# Crystals of space group R-3m: densities of states near the Fermi level

We calculated the densities of states near the Fermi level of 10 crystals of space group R-3m. The method was r2SCAN, and the program was the unnamed code. All calculations start from structures that PBEsol had already relaxed. The mean atomic mass is given for reference. It is obtained from the formula, not from the calculations.

```
crystal   DOS within 0.2 eV of the Fermi level (states/eV per atom)  mean atomic mass (u)
Ti2CN                                                          0.31                 30.44
Li3Ga2                                                         0.18                 32.05
Zr5Al2C3                                                       0.25                 54.61
Fe2Ni5                                                         0.96                 57.88
HfNiSi4                                                        0.30                 58.25
CoNiCu4                                                        0.48                 61.97
In2Co3O2                                                       0.60                 62.63
Ag4S3                                                          0.59                 75.38
CoRh                                                           1.18                 80.92
AgMo                                                           0.72                101.91
```

Of all crystals listed, CoRh has the highest density of states near the Fermi level (1.18 states/eV per atom). Li3Ga2 has the lowest density of states near the Fermi level (0.18 states/eV per atom). Crystals with a higher density of states near the Fermi level tend to have a higher mean atomic mass. The trend is not strict. Fe2Ni5 and Ag4S3 run against this trend. Fe2Ni5 has the higher density of states near the Fermi level (0.96 states/eV per atom against 0.59 states/eV per atom). Yet its mean atomic mass is lower, at 57.88 u against 75.38 u.